## Crystals of space group P3m1 that contain nitrogen: calculated lattice parameter a, formation energy and density of states near the Fermi level

The lattice parameter a, formation energy and density of states near the Fermi level of 8 crystals of space group P3m1 that contain nitrogen have been calculated with LDA, using VASP. The results are collected in the following table. The mean atomic mass is included for reference and follows from the formula rather than from the calculations.

| crystal | a (Å) | formation energy (eV/atom) | mean atomic mass (u) | DOS within 0.2 eV of the Fermi level (states/eV per atom) |
|---|---|---|---|---|
| HfTaVN3 | 3.06 | -1.611 | 75.40 | 0.6 |
| TaNbVN3 | 2.86 | -1.532 | 61.14 | 0.1 |
| TiWN | 2.97 | -1.066 | 81.90 | 0.4 |
| HfNbW2N4 | 2.94 | -1.044 | 86.89 | 0.5 |
| AlB3PN3 | 2.56 | -1.036 | 16.55 | 0.1 |
| AlB3AsN3 | 2.59 | -0.987 | 22.04 | 0.1 |
| AlB3SbN3 | 2.68 | -0.733 | 27.90 | 0.1 |
| AlGa3SbN3 | 3.12 | -0.702 | 49.99 | 0.2 |

For AlGa3SbN3 a lattice parameter a of 3.12 Å was obtained, the largest in the set, and for AlB3PN3 one of 2.56 Å, the smallest. Crystals with a higher density of states near the Fermi level tend to have a larger lattice parameter a as well. Against the trend, a higher density of states near the Fermi level is found for HfNbW2N4 than for AlGa3SbN3 (0.5 states/eV per atom and 0.2 states/eV per atom), whereas the lattice parameter a of HfNbW2N4 is smaller: 2.94 Å, compared with 3.12 Å. A steady rise of the lattice parameter a is found down the group in the series AlB3PN3 2.56 Å, AlB3AsN3 2.59 Å, AlB3SbN3 2.68 Å.